Values of volume per atom and density for crystals of two elements

For 12 crystals of two elements, the volume per atom and density were computed with PBE using VASP, and the results are given in the table. No calculation is involved in the mean atomic mass, which is obtained from the formula of each crystal.

```
crystal           volume per atom (Å³)  mean atomic mass (u)  density (g/cm³)
Sb2Se (Pn-3m)                     40.0                   107              4.5
AlIn (P6/mmm)                     23.6                    71              5.0
TaTl (rock salt)                  23.0                   193             13.9
TeO (P4mm)                        21.5                    72              5.5
MoSi2 (P4/mmm)                    19.3                    51              4.4
MnSb (NiAs type)                  17.6                    88              8.3
Al3Pd (P-6m2)                     17.3                    47              4.5
SmO (CsCl type)                   14.1                    83              9.8
LiC (Immm)                        11.7                     9              1.3
Mg2B3 (R-3m)                      11.3                    16              2.4
HO (P4_12_12)                      8.4                     9              1.7
NbH2 (fluorite)                    7.9                    32              6.7
```

Values of the volume per atom extend from 40.0 Å³ in the case of Sb2Se to 7.9 Å³ in the case of NbH2. A larger volume per atom tends to go with a higher mean atomic mass, although the relation is not strict. The tendency does not hold for AlIn and MnSb: AlIn has the larger volume per atom of the two, 23.6 Å³ against 17.6 Å³, but its mean atomic mass, 71 u, is lower than that of MnSb, 88 u.